## Nitrogen-doped crystals: substitution energy and distance to the site's neighbours

The table lists substitution energy and distance to the site's neighbours for 6 nitrogen-doped crystals. All values were calculated at the PBEsol level with VASP 6.6.1.

```
crystal,crystal structure,defect,substitution energy (eV),mean distance to neighbours (Å)
Si7Ge,Pm,"N-doped, cell of 32 atoms",0.60,1.971
ReO3,ReO3 type,"N-doped, cell of 32 atoms",2.83,1.844
GaAgO2,R-3m,"N-doped, cell of 28 atoms",4.12,1.971
Hf2TlC,P6_3/mmc,"N-doped, cell of 32 atoms",-1.75,2.243
TaSiC2,P3m1,"N-doped, cell of 36 atoms",-2.05,2.013
C,diamond,"N-doped, +0.5% biaxial strain in the (111) plane, cell of 32 atoms",4.04,1.593
```

Of all entries, N-doped Hf2TlC has the largest distance to the site's neighbours, at 2.243 Å, and N-doped C the smallest, at 1.593 Å. Distance to the site's neighbours and substitution energy tend to move in opposite directions across the table. N-doped GaAgO2 and N-doped ReO3 do not follow this tendency. The distance to the site's neighbours of N-doped GaAgO2 is larger (1.971 Å vs. 1.844 Å), yet its substitution energy is higher than that of N-doped ReO3 (4.12 eV vs. 2.83 eV). Neutral defects only. Atoms added or removed are exchanged with the pure elements.